Surface energy and mean nearest-neighbour distance across films with (11-20) faces

All values in the following table come from MACE-MPA-0 calculations in MACE 0.3.16 and give the surface energy and mean nearest-neighbour distance of 12 films with (11-20) faces.

```json
[
  {"crystal": "AlGaBiSb(11-20)", "crystal structure": "R3m", "film": "6.7 Å", "surface energy (J/m²)": 0.4, "mean nearest-neighbour distance (Å)": 2.694},
  {"crystal": "WN(11-20)", "crystal structure": "WC type", "film": "7.1 Å", "surface energy (J/m²)": 2.2, "mean nearest-neighbour distance (Å)": 2.089},
  {"crystal": "In2Ni2Au(11-20)", "crystal structure": "P3m1", "film": "8.6 Å", "surface energy (J/m²)": 0.9, "mean nearest-neighbour distance (Å)": 2.606},
  {"crystal": "AlGaO3(11-20)", "crystal structure": "R3m", "film": "10.8 Å", "surface energy (J/m²)": 1.2, "mean nearest-neighbour distance (Å)": 1.863},
  {"crystal": "Al3AsP2(11-20)", "crystal structure": "P3m1", "film": "7.8 Å", "surface energy (J/m²)": 0.7, "mean nearest-neighbour distance (Å)": 2.351},
  {"crystal": "Ga5AsP4(11-20)", "crystal structure": "R3m", "film": "3.9 Å", "surface energy (J/m²)": 0.6, "mean nearest-neighbour distance (Å)": 2.330},
  {"crystal": "ScAlO3(11-20)", "crystal structure": "R3c", "film": "5.0 Å", "surface energy (J/m²)": 1.3, "mean nearest-neighbour distance (Å)": 1.901},
  {"crystal": "AlCo2Si2(11-20)", "crystal structure": "P-3m1", "film": "7.8 Å", "surface energy (J/m²)": 1.6, "mean nearest-neighbour distance (Å)": 2.283},
  {"crystal": "GaAlAs2(11-20)", "crystal structure": "R3m", "film": "10.0 Å", "surface energy (J/m²)": 0.6, "mean nearest-neighbour distance (Å)": 2.456},
  {"crystal": "AlN(11-20)", "crystal structure": "wurtzite", "film": "4.7 Å", "surface energy (J/m²)": 2.2, "mean nearest-neighbour distance (Å)": 1.829},
  {"crystal": "Al2O3(11-20)", "crystal structure": "R-3", "film": "7.2 Å", "surface energy (J/m²)": 1.6, "mean nearest-neighbour distance (Å)": 1.817},
  {"crystal": "PtSn(11-20)", "crystal structure": "NiAs type", "film": "6.2 Å", "surface energy (J/m²)": 0.9, "mean nearest-neighbour distance (Å)": 2.713}
]
```

The surface energy and the mean nearest-neighbour distance broadly move in opposite directions here, with a higher surface energy typically paired with a smaller mean nearest-neighbour distance. In2Ni2Au(11-20) and Ga5AsP4(11-20) break the pattern: In2Ni2Au(11-20) has the higher surface energy of the two (0.9 J/m² versus 0.6 J/m²), and still its mean nearest-neighbour distance (2.606 Å) is larger than that of Ga5AsP4(11-20) (2.330 Å). PtSn(11-20) and GaAlAs2(11-20) also go against the tendency. The surface energy of PtSn(11-20) is higher at 0.9 J/m², compared with 0.6 J/m² for GaAlAs2(11-20), but its mean nearest-neighbour distance is larger, 2.713 Å against 2.456 Å. Splitting the table helps here: the 3 crystals that contain arsenic reach a mean surface energy of 0.6 J/m², and the remaining ones 1.4 J/m².